### Calculated elastic constant C33 and longitudinal speed of sound for crystals that contain thallium

Listed below are 11 crystals that contain thallium with their elastic constant C33 and longitudinal speed of sound, all calculated in MACE 0.3.16 with MACE-MPA-0.

| crystal | structure | C33 (GPa) | longitudinal speed of sound (km/s) |
|---|---|---|---|
| AlTlNi2 | P4/mmm | 167.4 | 4.261 |
| Mn2GaTlNi4 | R-3m | 159.8 | 4.318 |
| AlGaTlP3 | P3m1 | 148.4 | 4.953 |
| InTlP2 | R3m | 101.4 | 3.965 |
| LuTlSeS | R3m | 77.6 | 3.139 |
| TlAuP2 | R3m | 73.8 | 2.968 |
| TlSb2 | P6/mmm | 72.4 | 2.578 |
| Al4Ga3Tl | R-3m | 59.4 | 3.254 |
| LaTlS2 | R-3m | 55.2 | 3.411 |
| TlCuTe2 | P-4m2 | 48.6 | 2.763 |
| TlCd3 | R-3m | 37.9 | 1.891 |

Crystals with a higher elastic constant C33 tend to have a higher longitudinal speed of sound, though not in every case. TlAuP2 runs against this: its elastic constant C33 is higher than that of LaTlS2 (73.8 GPa against 55.2 GPa), yet its longitudinal speed of sound is lower (2.968 km/s against 3.411 km/s). AlTlNi2 and AlGaTlP3 form a further exception: AlTlNi2 has the higher elastic constant C33 (167.4 GPa against 148.4 GPa), yet its longitudinal speed of sound is lower than that of AlGaTlP3 (4.261 km/s against 4.953 km/s). AlGaTlP3 has the highest longitudinal speed of sound in the table (4.953 km/s). The lowest belongs to TlCd3 (1.891 km/s). For the 3 crystals that contain gallium, the mean longitudinal speed of sound comes to 4.175 km/s. For the others it comes to 3.122 km/s.